The table below lists the surface energy, ionisation energy, minimum direct gap and electron affinity of 7 films with (001) faces that contain oxygen, all calculated with PBEsol in GPAW.

| crystal | crystal structure | film | surface energy (J/m²) | ionisation energy (eV) | minimum direct gap (eV) | electron affinity (eV) |
|---|---|---|---|---|---|---|
| CaMgO4(001) | P2_1/c | 7.8 Å | 0.698 | 4.6 | 3.18 | 1.6 |
| PbGeO3(001) | C2/m | 20.1 Å | 0.374 | 5.3 | 1.20 | 4.2 |
| SrMgO2(001) | Pnma | 5.4 Å | 1.166 | 5.5 | 3.04 | 2.8 |
| LaBiO4(001) | C2/c | 6.2 Å | 0.978 | 5.5 | 0.95 | 4.7 |
| Ta2ZnO6(001) | C2 | 11.7 Å | 1.350 | 6.1 | 3.89 | 2.2 |
| Al2Si2O7(001) | C2/c | 4.4 Å | 1.535 | 6.3 | 3.84 | 2.5 |
| Sc2TaNbO8(001) | Immm | 6.8 Å | 0.414 | 7.1 | 3.28 | 4.0 |

As a rough rule in this table, the minimum direct gap is smaller for crystals whose electron affinity is larger, although not every pair follows it. This does not hold for Al2Si2O7(001) and CaMgO4(001): the electron affinity of Al2Si2O7(001) is larger (2.5 eV compared with 1.6 eV), but its minimum direct gap is larger, 3.84 eV against 3.18 eV. Of all the entries, Ta2ZnO6(001) shows the largest minimum direct gap (3.89 eV) and LaBiO4(001) the smallest (0.95 eV).